This page collects calculated elastic constant C44 and minimum optical phonon frequency for 9 crystals that contain titanium. The calculations used MACE-MPA-0 in MACE.

| crystal | structure | C44 (GPa) | min. optical phonon at Γ (cm⁻¹) |
|---|---|---|---|
| TiIrAs | half-Heusler | 40.82 | 171.0 |
| TiVSiC | R3m | 65.88 | 159.8 |
| TiNbCr2N2 | P4mm | 103.90 | 120.4 |
| TiCdN2 | I-42d | 64.27 | 94.7 |
| TiMo3N4 | P-6m2 | 153.27 | 93.6 |
| Ti4FeCoIr2 | R-3m | 52.36 | 88.8 |
| Ti3Ta3Al2C4 | P-3m1 | 127.96 | 60.4 |
| Ti2Al5Ru | P4/mmm | 65.38 | -37.5 |
| TiWTe8 | P422 | 17.94 | -47.4 |

The minimum optical phonon frequency ranges from -47.4 cm⁻¹ for TiWTe8 to 171.0 cm⁻¹ for TiIrAs. The table shows no clear link between elastic constant C44 and minimum optical phonon frequency. The elastic constant C44 of TiVSiC (65.88 GPa) is close to that of Ti2Al5Ru (65.38 GPa). The minimum optical phonon frequency, however, is 159.8 cm⁻¹ for TiVSiC and -37.5 cm⁻¹ for Ti2Al5Ru. Negative values in the phonon table stand for imaginary frequencies. An imaginary frequency means the structure is not stable in this form. Some of these crystals exist only on paper. Calculations of this kind do not tell us which ones can be made.